Values: effective hole mass, minimum direct gap and formation energy of 13 crystals of space group P31m, obtained from PBEsol calculations run in the unnamed plane-wave code.

```
crystal,hole mass (mₑ),minimum direct gap (eV),formation energy (eV/atom)
Cs3As5O9,1.7,3.192,-1.470
Be5CdTe6,0.3,2.315,-0.334
Rb3As5O9,1.9,3.063,-1.451
Ga6AsN5,0.3,0.981,-0.399
Al5InAs6,0.2,1.467,-0.391
Al5InN6,0.7,3.009,-1.208
Al5InP6,0.4,2.084,-0.513
Sc3AlIn2N6,1.4,1.924,-1.108
Al2Ga3InAs6,0.1,0.409,-0.322
Al5InSb6,0.2,0.832,-0.107
Mg3Zn2CdTe6,0.3,1.295,-0.595
AlIn2B3N6,0.6,1.973,-0.283
B6Sb5P,0.3,1.002,0.259
```

The highest formation energy belongs to B6Sb5P (0.259 eV/atom), the lowest to Cs3As5O9 (-1.470 eV/atom). Crystals with a larger effective hole mass mostly have a lower formation energy. The trend fails for AlIn2B3N6 against Ga6AsN5. With the larger effective hole mass (0.6 mₑ against 0.3 mₑ), AlIn2B3N6 has the higher formation energy (-0.283 eV/atom against -0.399 eV/atom).